# Volume per atom, density and effective electron mass for crystals that contain oxygen

Below are the volume per atom, density and effective electron mass of 13 crystals that contain oxygen. All values were calculated at the vdW-DF-cx level with SIESTA 5.4.2.

```
crystal     structure  volume per atom (Å³)  density (g/cm³)  electron mass (mₑ)
LiLa4AuO8        Cmmm                13.852             7.60                 0.6
LiLa4AgO8        Cmmm                13.671             6.93                 2.3
GeSnO4         Pmn2_1                11.206             6.31                 0.1
SrCaSn2O6      P4/mmm                13.626             5.62                 0.2
MnCuO2            P-1                11.142             5.61                 0.9
MgZn2Sn3O6       P3m1                15.322             5.48                 0.6
SnO2             I4/m                15.732             5.30                 0.3
NaLaMgMoO6      F-43m                12.025             5.22                 1.0
MgZn5O6            Cm                12.009             5.15                 0.2
MgZn2Ge3O6       P3m1                14.257             4.55                 0.8
Ca2SiO4        I4/mmm                10.721             3.81                 0.6
Ca3ZnO4          Pmm2                15.114             3.43                 0.4
K4Br2O         I4/mmm                31.429             2.51                 0.4
```

The effective electron mass ranges from 0.1 mₑ for GeSnO4 to 2.3 mₑ for LiLa4AgO8. I see no clear relation between the effective electron mass and the density in this table. The 3 crystals that contain lanthanum have a mean effective electron mass of 1.3 mₑ, against 0.5 mₑ for the others.